### Computed substitution energy, distance to the site's neighbours and maximum gap near the Fermi level in indium-doped crystals

Here I collect 14 indium-doped crystals together with their substitution energy, distance to the site's neighbours and maximum gap near the Fermi level. All values come from my own r2SCAN+D3(BJ) calculations in the unnamed plane-wave code.

```
crystal    crystal structure                                                                defect  substitution energy (eV)  mean distance to neighbours (Å)  max. gap near the Fermi level (eV)
GaAs             zinc blende                                            In-doped, cell of 54 atoms                     0.346                            2.575                                1.00
CdCl2                  P-4m2                                            In-doped, cell of 24 atoms                     1.103                            2.611                                2.41
ZrPdSn          half-Heusler                                            In-doped, cell of 24 atoms                     1.006                            2.759                                0.56
LaAlO3                  R-3c                                            In-doped, cell of 40 atoms                     5.298                            2.078                                4.68
Mg3BiSb                 P3m1  In-doped, −0.8% biaxial strain in the (0001) plane, cell of 30 atoms                     1.109                            3.180                                0.31
SiS2                    Ibam                                            In-doped, cell of 48 atoms                     2.150                            2.449                                3.04
Si3SnO8                 Immm                                            In-doped, cell of 48 atoms                     2.631                            2.042                                4.68
GaP                     R-3m                                            In-doped, cell of 52 atoms                     0.483                            2.528                                1.00
GeO2                P4_12_12                                            In-doped, cell of 24 atoms                     3.421                            2.091                                2.03
MgSnAsP           I2_12_12_1                                            In-doped, cell of 40 atoms                     1.636                            2.610                                1.25
SiGeSn2O8               Imm2                                            In-doped, cell of 48 atoms                     2.467                            2.094                                2.65
MgGeP2                 I-42d                                            In-doped, cell of 40 atoms                     1.789                            2.560                                1.71
Sb2AsS2                 C2/m                                            In-doped, cell of 30 atoms                     0.147                            2.615                                0.67
GeSe2                  I-42d                                            In-doped, cell of 48 atoms                     0.218                            2.580                                1.77
```

As a rough rule, the higher the substitution energy, the smaller the distance to the site's neighbours, with some exceptions. I would point to In-doped Mg3BiSb and In-doped GeSe2 as a case that goes against this. Although In-doped Mg3BiSb has the higher substitution energy (1.109 eV, compared with 0.218 eV), its distance to the site's neighbours (3.180 Å) is larger than that of In-doped GeSe2 (2.580 Å). If we sort the table by substitution energy, In-doped Sb2AsS2 comes at one end with 0.147 eV and In-doped LaAlO3 at the other with 5.298 eV.